The minimum optical phonon frequency, electron mean free path at 300 K, maximum zone-centre phonon frequency without LO shift and c-axis Drude plasma energy of crystals that contain platinum

What follows is a table of 9 crystals that contain platinum together with their minimum optical phonon frequency, electron mean free path at 300 K, maximum zone-centre phonon frequency without LO shift and c-axis Drude plasma energy. The values are not measured but calculated, using r2SCAN as implemented in the unnamed code.

```
crystal  structure  min. optical phonon at Γ (cm⁻¹)  electron mean free path at 300 K (nm)  max. phonon at Γ, no LO shift (cm⁻¹)  c-axis Drude plasma energy (eV)
PtRh        P4/nmm                            83.51                                   6.28                                 232.8                             6.67
PdPt        P4/mmm                           145.11                                   6.52                                 207.8                             7.44
PtSn     NiAs type                            74.51                                  14.39                                 187.1                             5.88
ZnPt       WC type                           121.63                                  15.13                                 234.6                             9.05
LiPt       WC type                           205.87                                  25.85                                 431.5                             3.40
CuPt          R-3m                           111.82                                  27.88                                 237.9                             5.04
Al3Pt2       P-3m1                           112.33                                  30.50                                 359.9                             4.29
Pt2Si       I4/mmm                           136.46                                  35.91                                 332.9                             9.29
CoPtO2        R-3m                           164.01                                  64.61                                 731.5                             0.12
```

The maximum zone-centre phonon frequency without LO shift broadly follows the electron mean free path at 300 K, so that crystals whose electron mean free path at 300 K is longer tend to have a maximum zone-centre phonon frequency without LO shift that is higher too. The tendency does not hold everywhere. Compared with PtRh, PtSn has the longer electron mean free path at 300 K (14.39 nm against 6.28 nm) but a maximum zone-centre phonon frequency without LO shift that is lower, 187.1 cm⁻¹ against 232.8 cm⁻¹.